Using VASP with PBEsol, we calculated the maximum atomic spin moment and distance to the site's neighbours for 9 point defects in crystals that contain cobalt. The table shows what came out.

| crystal | crystal structure | defect | max. spin moment of an atom (μB) | mean distance to neighbours (Å) |
|---|---|---|---|---|
| Co3Rh3Ru2 | P3m1 | 16.7% Zn | 1.78 | 2.587 |
| Co2Ir | P-3m1 | 12.5% Ni, −0.8% biaxial strain in the (0001) plane | 1.67 | 2.605 |
| CoCu2 | I4/mmm | 25% Fe | 2.53 | 2.495 |
| Co3O4 | Fd-3m | Zn-doped, cell of 28 atoms | 2.22 | 1.939 |
| TiAl2Co2 | I4mm | 25% Ge | 0.25 | 2.431 |
| CoSi | CsCl type | 25% Pt | 0.28 | 2.466 |
| CoCu | NiAs type | Pd-doped, cell of 36 atoms | 1.54 | 2.526 |
| Fe2Co3Ag3 | P4mm | 12.5% Ni | 2.88 | 2.399 |
| Fe3Co4 | I4mm | 5% Pd | 2.65 | 2.525 |

We see no clear link between the distance to the site's neighbours and the maximum atomic spin moment among these crystals. Of the crystals in the table, Co2Ir with 12.5% Ni has the largest distance to the site's neighbours, at 2.605 Å, and Zn-doped Co3O4 has the smallest distance to the site's neighbours, at 1.939 Å. Pd-doped CoCu and Fe3Co4 with 5% Pd have nearly the same distance to the site's neighbours (2.526 Å and 2.525 Å) but clearly different maximum atomic spin moments: 1.54 μB and 2.65 μB.